# A survey of outward shift of the neighbours, density of states near the Fermi level, defect formation energy and maximum shift of a host atom in point defects in crystals that contain zirconium

Here we compare 18 point defects in crystals that contain zirconium in terms of their outward shift of the neighbours, density of states near the Fermi level, defect formation energy and maximum shift of a host atom. The values were computed with r2SCAN, using VASP.

```
crystal     crystal structure                                                     defect  mean outward shift of neighbours (Å)  DOS within 0.4 eV of the Fermi level (states/eV per atom)  defect formation energy (eV)  max. shift of a host atom (Å)
Sc3ZrN4                 Pm-3m        N vacancy (next to 4 Sc and 2 Zr), cell of 31 atoms                                   0.1                                                      0.158                           4.5                          0.097
Zr2HfTiN4              P4/mmm                        Hf-on-Ti antisite, cell of 32 atoms                                   0.0                                                      0.336                          -0.3                          0.032
ZrW2              cubic Laves                               Zr vacancy, cell of 23 atoms                                   0.0                                                      0.721                           6.3                          0.014
ZrHfMo2Si2             Pmc2_1                               Hf vacancy, cell of 23 atoms                                   0.0                                                      0.371                           4.1                          0.134
Zr6AlSn                  Pm-3                               Zr vacancy, cell of 31 atoms                                   0.0                                                      1.123                           1.9                          0.252
ZrRuP                   P-62m        P vacancy (next to 6 Ru and 3 Zr), cell of 26 atoms                                   0.0                                                      0.425                           2.2                          0.471
ZrHf2TiSi8               C222                               Hf vacancy, cell of 23 atoms                                  -0.1                                                      0.406                           4.3                          0.241
Zr4O                    Pm-3m                Zr vacancy (14-fold site), cell of 39 atoms                                   0.0                                                      0.793                           1.0                          0.065
Zr2Hf2TiN5               C2/m  N vacancy (next to 2 Hf, 1 Ti and 3 Zr), cell of 29 atoms                                   0.0                                                      0.369                           3.7                          0.080
Zr3TaC4                  R-3m                 Zr vacancy (site 1 of 2), cell of 31 atoms                                   0.1                                                      0.229                           8.1                          0.095
ZrAl3                  I4/mmm                 Al vacancy (site 1 of 3), cell of 31 atoms                                   0.0                                                      0.298                           2.0                          0.048
ScZr2InN4                 R3m                 Zr vacancy (site 2 of 2), cell of 31 atoms                                   0.1                                                      0.122                           3.2                          0.122
ZrHfAl4C5                 R3m                  C vacancy (site 1 of 5), cell of 32 atoms                                   0.1                                                      0.119                           1.4                          0.178
ZrTaNb2N4               P-6m2                               Zr vacancy, cell of 31 atoms                                   0.0                                                      0.261                           1.9                          0.056
ZrHfTiN3                 P2/m          Zr-on-Ti antisite (site 2 of 2), cell of 24 atoms                                   0.0                                                      0.332                           0.0                          0.047
ZrTiCN                 P4/mmm                               Ti vacancy, cell of 31 atoms                                   0.2                                                      0.222                           4.2                          0.210
Zr5CdPb3             P6_3/mcm                        Cd-on-Pb antisite, cell of 36 atoms                                   0.0                                                      0.784                           1.0                          0.108
ZrSi2                    Cmcm       Si vacancy (next to 4 Si and 4 Zr), cell of 29 atoms                                   0.0                                                      0.235                           1.6                          0.057
```

In this table, the defect formation energy and the maximum shift of a host atom show no clear relation to each other. The maximum shift of a host atom spans a range from 0.014 Å for the Zr vacancy in ZrW2 to 0.471 Å for the P vacancy in ZrRuP. Defect energies are for neutral defects, with atoms exchanged with the pure elements.